# Point defects in crystals that contain nitrogen: distance to the site's neighbours and maximum gap near the Fermi level

The following table contains the distance to the site's neighbours and maximum gap near the Fermi level of 14 point defects in crystals that contain nitrogen. All values are calculated, using PBEsol in VASP.

```json
[
  {"crystal": "GaAl3N4", "crystal structure": "Pm", "defect": "Zn-doped, cell of 32 atoms", "mean distance to neighbours (Å)": 2.007, "max. gap near the Fermi level (eV)": 3.166},
  {"crystal": "ScGaInN3", "crystal structure": "P3m1", "defect": "8.33% O", "mean distance to neighbours (Å)": 2.260, "max. gap near the Fermi level (eV)": 1.488},
  {"crystal": "BeSiN2", "crystal structure": "I-42d", "defect": "O-doped, cell of 32 atoms", "mean distance to neighbours (Å)": 1.853, "max. gap near the Fermi level (eV)": 3.096},
  {"crystal": "Al4PN3", "crystal structure": "Pm", "defect": "C-doped, cell of 32 atoms", "mean distance to neighbours (Å)": 1.919, "max. gap near the Fermi level (eV)": 0.269},
  {"crystal": "AlN", "crystal structure": "wurtzite", "defect": "25% C", "mean distance to neighbours (Å)": 2.001, "max. gap near the Fermi level (eV)": 2.320},
  {"crystal": "ScGaN2", "crystal structure": "P-4m2", "defect": "25% O", "mean distance to neighbours (Å)": 2.109, "max. gap near the Fermi level (eV)": 1.765},
  {"crystal": "Sc3InN4", "crystal structure": "Cmmm", "defect": "12.5% C", "mean distance to neighbours (Å)": 2.275, "max. gap near the Fermi level (eV)": 0.277},
  {"crystal": "Ga2B3N5", "crystal structure": "Cm", "defect": "Zn-doped, cell of 30 atoms", "mean distance to neighbours (Å)": 1.943, "max. gap near the Fermi level (eV)": 2.679},
  {"crystal": "B6PN5", "crystal structure": "R3", "defect": "O-doped, cell of 48 atoms", "mean distance to neighbours (Å)": 1.695, "max. gap near the Fermi level (eV)": 2.820},
  {"crystal": "ScAl2GaN4", "crystal structure": "Pmm2", "defect": "12.5% Cd", "mean distance to neighbours (Å)": 2.302, "max. gap near the Fermi level (eV)": 1.343},
  {"crystal": "GaAlN2", "crystal structure": "P3m1", "defect": "11.1% Ge", "mean distance to neighbours (Å)": 1.910, "max. gap near the Fermi level (eV)": 2.465},
  {"crystal": "InAlN2", "crystal structure": "P3m1", "defect": "Fe-doped, +1.6% biaxial strain in the (0001) plane, cell of 36 atoms", "mean distance to neighbours (Å)": 2.030, "max. gap near the Fermi level (eV)": 0.690},
  {"crystal": "Si4GeSnN8", "crystal structure": "Pm", "defect": "6.25% S", "mean distance to neighbours (Å)": 2.258, "max. gap near the Fermi level (eV)": 2.216},
  {"crystal": "ScAlInN3", "crystal structure": "P3m1", "defect": "16.7% O", "mean distance to neighbours (Å)": 2.464, "max. gap near the Fermi level (eV)": 0.264}
]
```

The largest distance to the site's neighbours in the table belongs to ScAlInN3 with 16.7% O, at 2.464 Å. The smallest belongs to O-doped B6PN5, at 1.695 Å. A larger distance to the site's neighbours generally goes together with a smaller maximum gap near the Fermi level in this table. Si4GeSnN8 with 6.25% S and C-doped Al4PN3 run against this tendency. Si4GeSnN8 with 6.25% S has the larger distance to the site's neighbours of the two (2.258 Å against 1.919 Å), yet its maximum gap near the Fermi level is larger (2.216 eV against 0.269 eV). With values of 2.007 Å and 2.030 Å, Zn-doped GaAl3N4 and Fe-doped InAlN2 hardly differ in distance to the site's neighbours. Their maximum gap near the Fermi level, however, is 3.166 eV and 0.690 eV respectively.